Computed band gaps for crystals of space group R-3 that contain oxygen

The following table contains calculated values of the band gaps for 11 crystals of space group R-3 that contain oxygen. The calculations were performed in VASP with PW91. The geometries were taken from an earlier relaxation with PBEsol. The mean atomic mass listed in the table is obtained from the formula and not from the calculations.

```
crystal	mean atomic mass (u)	band gap (eV)
Li2NbSbO6	32.45	2.9
Li2TaNbO6	38.37	2.9
GaInO3	46.51	1.8
Ba8ZrHfO12	70.92	3.2
TiMnO3	30.16	1.1
AlAgGe2O6	37.61	2.0
Li8HfO6	22.00	5.5
InAgGe2O6	46.39	1.1
TlAgGe2O6	55.35	0.5
Li8VO6	13.50	0.0
Na2TaNbO6	41.58	2.3
```

The values of band gap do not follow those of mean atomic mass in any recognizable pattern here. The band gap ranges from 0.0 eV for Li8VO6 to 5.5 eV for Li8HfO6.